Crystals of space group P3m1: calculated density and lattice parameter a

We calculated the density and lattice parameter a of 12 crystals of space group P3m1 at the PET-OMat-S+D3(BJ) level with UPET 0.3.1. The values are listed in the table below. The mean atomic mass listed in the table is not a calculated quantity but follows directly from the chemical formula.

| crystal | mean atomic mass (u) | density (g/cm³) | a (Å) |
|---|---|---|---|
| MgZnO2 | 30.42 | 4.206 | 3.28 |
| Al2GaSb2As | 73.69 | 4.559 | 4.23 |
| Ga8Te2SeS5 | 65.77 | 4.588 | 3.74 |
| MgZn2TeSe2 | 73.43 | 4.747 | 4.15 |
| Zn2CdSeS2 | 64.38 | 4.784 | 3.97 |
| GaIn3Se2S2 | 79.53 | 4.957 | 3.89 |
| GaIn2As3 | 87.35 | 5.428 | 4.22 |
| GaIn5Te2Se4 | 101.24 | 5.548 | 4.10 |
| B2SbAs | 54.58 | 5.747 | 3.53 |
| Cd2HgTe2Se | 126.60 | 6.403 | 4.53 |
| ZrHf2Se5S | 97.24 | 6.765 | 3.71 |
| Hg2TeSe | 151.94 | 7.795 | 4.50 |

In most cases, a crystal whose lattice parameter a is larger also has a mean atomic mass that is higher. MgZn2TeSe2 and ZrHf2Se5S depart from this trend: MgZn2TeSe2 has the larger lattice parameter a (4.15 Å against 3.71 Å), yet its mean atomic mass is lower (73.43 u against 97.24 u).

These results do not establish that every crystal considered can be produced, and a number of them remain purely hypothetical.